### Band gap, ionisation energy and electron affinity computed for films with (001) faces

We collect here the band gap, ionisation energy and electron affinity of 13 films with (001) faces. Each value was computed with PBE using Quantum ESPRESSO 7.5.

```
crystal	crystal structure	film	band gap (eV)	ionisation energy (eV)	electron affinity (eV)
CoSbS(001)	P2_13	11.7 Å	0.2	4.71	4.54
LuN(001)	rock salt	14.3 Å	0.3	3.32	3.07
Li2CrO3(001)	C2/c	7.0 Å	0.3	3.85	3.52
CrO2(001)	P4_2/mnm	4.4 Å	0.5	6.41	5.88
WSBr(001)	F-43m	10.1 Å	0.7	4.57	3.89
VMnO4(001)	P2_1/c	4.9 Å	0.9	6.42	5.52
Si(001)	diamond	6.8 Å, H-capped	1.7	5.31	3.62
GeO2(001)	P4_32_12	7.3 Å	2.0	8.06	6.10
SnSiO4(001)	P2_1	9.4 Å	2.5	8.16	5.61
TlCl(001)	rock salt	16.3 Å	2.7	5.47	2.77
HfGeO4(001)	I4_1/a	10.6 Å	3.5	7.55	4.06
HfO2(001)	I4_1/amd	13.2 Å	3.6	5.90	2.29
SrMoO4(001)	I4_1/a	6.1 Å	3.8	7.09	3.28
```

- SnSiO4(001) shows the highest ionisation energy in the table, with 8.16 eV. LuN(001) lies at the other end, with 3.32 eV.
- The data show a tendency for the ionisation energy and the band gap to move together. A crystal with a higher ionisation energy mostly has a larger band gap.
- GeO2(001) runs against this tendency when compared with HfO2(001). Its ionisation energy is higher, with 8.06 eV as opposed to 5.90 eV. Its band gap, however, is smaller, with 2.0 eV as opposed to 3.6 eV.